### Crystals that contain oxygen: elastic constant C13 and minimum direct gap

Listed are 13 crystals that contain oxygen with their elastic constant C13 and minimum direct gap, as calculated with PBEsol in the unnamed code. Some of these crystals exist only on paper, and calculations of this kind cannot show which of them can be made.

```json
[
  {"crystal": "Rb3As5O9 (P31m)", "C13 (GPa)": 6, "minimum direct gap (eV)": 3.1},
  {"crystal": "CaBiAsO6 (P312)", "C13 (GPa)": 51, "minimum direct gap (eV)": 1.9},
  {"crystal": "ZnAu2O4 (I4_1/amd)", "C13 (GPa)": 57, "minimum direct gap (eV)": 1.4},
  {"crystal": "Mg2GeO4 (P-3m1)", "C13 (GPa)": 61, "minimum direct gap (eV)": 3.4},
  {"crystal": "Y2CdSiO6 (R-3)", "C13 (GPa)": 62, "minimum direct gap (eV)": 4.0},
  {"crystal": "Sr2ZrHfO6 (P4/mmm)", "C13 (GPa)": 75, "minimum direct gap (eV)": 3.7},
  {"crystal": "LaCuO2 (P6_3/mmc)", "C13 (GPa)": 80, "minimum direct gap (eV)": 2.4},
  {"crystal": "MgZn2Cd3O6 (P31m)", "C13 (GPa)": 95, "minimum direct gap (eV)": 0.3},
  {"crystal": "Al2GaInO6 (P-6m2)", "C13 (GPa)": 100, "minimum direct gap (eV)": 2.0},
  {"crystal": "LuScAs2O8 (I-4m2)", "C13 (GPa)": 105, "minimum direct gap (eV)": 3.8},
  {"crystal": "BiVO4 (P4/nbm)", "C13 (GPa)": 112, "minimum direct gap (eV)": 1.4},
  {"crystal": "Zn4SiGeO8 (I-4)", "C13 (GPa)": 113, "minimum direct gap (eV)": 2.4},
  {"crystal": "ThSiO4 (I4_1/amd)", "C13 (GPa)": 124, "minimum direct gap (eV)": 5.1}
]
```

There is no evident relation between the elastic constant C13 and the minimum direct gap among the crystals listed. Of the crystals listed, 3 contain arsenic. Their mean elastic constant C13 is 54 GPa, compared with 88 GPa for the others.